Calculations with r2SCAN, performed in VASP 6.6.1, provide the electron affinity, minimum direct gap and ionisation energy of the 6 films with (10-11) faces gathered in the following table. The geometries were taken from an earlier relaxation with PBEsol.

| crystal | crystal structure | film | electron affinity (eV) | minimum direct gap (eV) | ionisation energy (eV) |
|---|---|---|---|---|---|
| TiO2(10-11) | P6_222 | 7.8 Å | 4.4 | 3.991 | 8.255 |
| TiZnO3(10-11) | R-3 | 8.4 Å | 3.8 | 3.153 | 6.971 |
| MgGeO3(10-11) | R-3 | 8.2 Å | 3.3 | 2.903 | 6.155 |
| Li2ZrN2(10-11) | P-3m1 | 7.5 Å | 2.1 | 1.626 | 3.430 |
| Ge(10-11) | P6_3/mmc | 7.7 Å, H-capped | 3.4 | 1.227 | 4.639 |
| B6As(10-11) | R-3m | 9.7 Å | 5.3 | 0.400 | 5.610 |

The highest ionisation energy in the table belongs to TiO2(10-11) (8.255 eV), and the lowest to Li2ZrN2(10-11) (3.430 eV). In most cases, a crystal with a higher ionisation energy than another also has a larger minimum direct gap. Among the departures from this tendency is B6As(10-11). Its ionisation energy of 5.610 eV exceeds the 3.430 eV of Li2ZrN2(10-11), whereas its minimum direct gap (0.400 eV) is smaller than the 1.626 eV found for Li2ZrN2(10-11). The 3 crystals that contain oxygen have a mean ionisation energy of 7.127 eV, compared with 4.560 eV for the rest.